Crystals that contain cobalt: volume per atom and density of states near the Fermi level

We consider here 14 crystals that contain cobalt, whose volume per atom and density of states near the Fermi level were computed with PBE in VASP and are listed in the table that follows. The mean atomic mass depends only on the formula and is therefore not a calculated quantity.

| crystal | structure | volume per atom (Å³) | DOS within 0.2 eV of the Fermi level (states/eV per atom) | mean atomic mass (u) |
|---|---|---|---|---|
| BaCoCuAs2 | I-4m2 | 20.812 | 0.836 | 82 |
| SrCo2Ge2 | I4/mmm | 17.843 | 0.486 | 70 |
| CoAgAu2 | Pmm2 | 16.446 | 0.976 | 140 |
| Hf2CoNi2Si4 | Imm2 | 15.575 | 0.679 | 72 |
| Co3Au5 | P4mm | 15.449 | 0.851 | 145 |
| Co2PdPtGe4 | Pm | 15.031 | 0.335 | 89 |
| CoNiPt2Si2 | R3m | 13.947 | 0.350 | 94 |
| Al3CoRu2 | P-3m1 | 12.966 | 0.695 | 57 |
| Al2Co2Cu | R-3m | 12.770 | 1.062 | 47 |
| TiAlCo4 | F-43m | 12.085 | 1.303 | 52 |
| Al2CoNi2 | Imm2 | 12.058 | 0.954 | 46 |
| FeCoNi2 | I-4m2 | 11.079 | 1.061 | 58 |
| MnCo3 | C2/m | 10.939 | 1.611 | 58 |
| CoAgB2 | Amm2 | 10.328 | 0.438 | 47 |

Taken as a whole, the table shows the volume per atom increasing with the mean atomic mass, albeit not in every case. Compare Co3Au5 with BaCoCuAs2. With 145 u against 82 u, Co3Au5 has a higher mean atomic mass, yet its volume per atom of 15.449 Å³ is smaller than the 20.812 Å³ of BaCoCuAs2. At 20.812 Å³, the volume per atom of BaCoCuAs2 is the largest in the table, whereas that of CoAgB2, at 10.328 Å³, is the smallest. Not all of these crystals need be obtainable in practice, and calculations of this sort cannot settle the matter. Some exist only on paper.